## Calculated lattice parameter a and effective hole mass in crystals of space group Imm2 that contain phosphorus

The table lists lattice parameter a and effective hole mass for 7 crystals of space group Imm2 that contain phosphorus. All values were calculated with PBEsol in ABINIT.

```
crystal,a (Å),hole mass (mₑ)
In5AsP4,4.189,0.08
Ga5SbAs2P2,4.008,0.10
Ga5AsP4,3.881,0.20
AlGaInP3,3.951,0.23
B5SbAs2P2,3.362,0.25
B3P2N,2.992,0.28
Al5AsP4,3.902,0.44
```

The lattice parameter a ranges from 2.992 Å for B3P2N to 4.189 Å for In5AsP4. Crystals with a larger lattice parameter a mostly have a smaller effective hole mass. The rule has exceptions. Compare Al5AsP4 with B5SbAs2P2. The lattice parameter a of Al5AsP4 is larger: 3.902 Å against 3.362 Å. The effective hole mass of Al5AsP4 is larger: 0.44 mₑ against 0.25 mₑ. Along Al5AsP4 3.902 Å, Ga5AsP4 3.881 Å, In5AsP4 4.189 Å, one element moves down its group. The lattice parameter a goes up at some steps and down at others.